The densities of states near the Fermi level of crystals of three elements

We computed the densities of states near the Fermi level of 14 crystals of three elements at the PBEsol level in Quantum ESPRESSO, and the table gathers the values. The crystal structures had been relaxed with PBE before these calculations. The mean atomic mass is not produced by the calculations but is fixed by the formula.

| crystal | DOS within 0.2 eV of the Fermi level (states/eV per atom) | mean atomic mass (u) |
|---|---|---|
| Ga2PN (P3m1) | 0.09 | 46.1 |
| Ga4SbAs5 (Cm) | 0.11 | 77.5 |
| TaNbSe8 (P422) | 0.26 | 90.6 |
| CuAg2Sn (Pmm2) | 0.28 | 99.5 |
| Al2CuAg (Cm) | 0.33 | 56.3 |
| NiPdSn2 (P2_1/m) | 0.35 | 100.6 |
| HfMoN2 (Imm2) | 0.37 | 75.6 |
| Ni2SiGe (P2_1) | 0.39 | 54.5 |
| CuAu2Sn (P3m1) | 0.39 | 144.0 |
| TaNb2N3 (Immm) | 0.45 | 68.1 |
| Zn4Ni5Sn (P4/mmm) | 0.53 | 67.4 |
| SrRuO3 (cubic perovskite) | 0.57 | 47.3 |
| TlSn3N (Pm-3m) | 0.59 | 114.9 |
| RuW3N4 (P3m1) | 0.64 | 88.6 |

Knowing the mean atomic mass of a crystal in this set says little about its density of states near the Fermi level. Of all the entries, RuW3N4 reaches the highest density of states near the Fermi level (0.64 states/eV per atom), while Ga2PN has the lowest density of states near the Fermi level (0.09 states/eV per atom).